For 7 point defects in crystals that contain hafnium, the maximum atomic spin moment, distance to the site's neighbours, change in volume per atom and gap between filled and empty levels were determined by calculation. The method was r2SCAN+rVV10 and the code was the unnamed code.

| crystal | crystal structure | defect | max. spin moment of an atom (μB) | mean distance to neighbours (Å) | change in volume (%) | gap between filled and empty levels (eV) |
|---|---|---|---|---|---|---|
| Hf3N4 | I-43d | Ir-doped, cell of 28 atoms | 0.408 | 2.31 | 0.86 | 0.067 |
| HfS3 | P2_1/m | Si-doped, cell of 32 atoms | 0.618 | 2.78 | 0.53 | 0.379 |
| HfSiO4 | I4_1/amd | Zn-doped, cell of 48 atoms | 0.321 | 1.82 | 1.49 | 0.142 |
| HfS2 | CdI2 type | Mn-doped, cell of 27 atoms | 3.168 | 2.40 | −1.48 | 0.730 |
| HfSe2 | CdI2 type | Re-doped, cell of 54 atoms | 2.041 | 2.59 | −0.72 | 0.618 |
| Zr2HfTiO8 | C222 | 25% V | 0.751 | 1.97 | −2.83 | 1.005 |
| HfO2 | P4_2/nmc | 6.25% Fe | 3.240 | 1.81 | 0.61 | 1.083 |

A larger gap between filled and empty levels is, for the most part, accompanied by a larger maximum atomic spin moment. Zn-doped HfSiO4 and Ir-doped Hf3N4 run counter to this tendency. The gap between filled and empty levels of Zn-doped HfSiO4 (0.142 eV) exceeds that of Ir-doped Hf3N4 (0.067 eV), whereas the maximum atomic spin moment of Zn-doped HfSiO4 (0.321 μB) is smaller than that of Ir-doped Hf3N4 (0.408 μB).